**Band gap, ionisation energy and mean nearest-neighbour distance in a set of films that contain tungsten**

Listed here are 7 films that contain tungsten with their band gap, ionisation energy and mean nearest-neighbour distance, calculated at the PBEsol level using Quantum ESPRESSO.

```
crystal          crystal structure                    film  band gap (eV)  ionisation energy (eV)  mean nearest-neighbour distance (Å)
Hf3W2O10(001)                    –   8 Å, W at the surface           0.18                   3.765                               1.9296
NiWO4(001)                    P2/c                   7.4 Å           0.28                   6.256                               1.8408
Zn3W3Se4O8(001)                  –  7 Å, Se at the surface           0.35                   4.777                               1.9993
WO3(11-20)                  P6/mmm                   8.6 Å           0.65                   6.866                               1.9156
Zn3W3S4O8(001)                   –   7 Å, S at the surface           1.86                   6.823                               1.9402
ZnWO4(001)                       –   7 Å, O at the surface           2.20                   7.633                               1.8510
CaWO4(101)                  I4_1/a                   4.7 Å           4.98                   7.365                               1.8585
```

Of the crystals in the table, ZnWO4(001) has the highest ionisation energy (7.633 eV) and Hf3W2O10(001) the lowest (3.765 eV). The table shows a general trend of higher ionisation energies in crystals with larger band gaps. Compared with NiWO4(001), Zn3W3Se4O8(001) has a larger band gap, 0.35 eV against 0.28 eV. Its ionisation energy, however, is lower: 4.777 eV for Zn3W3Se4O8(001) and 6.256 eV for NiWO4(001).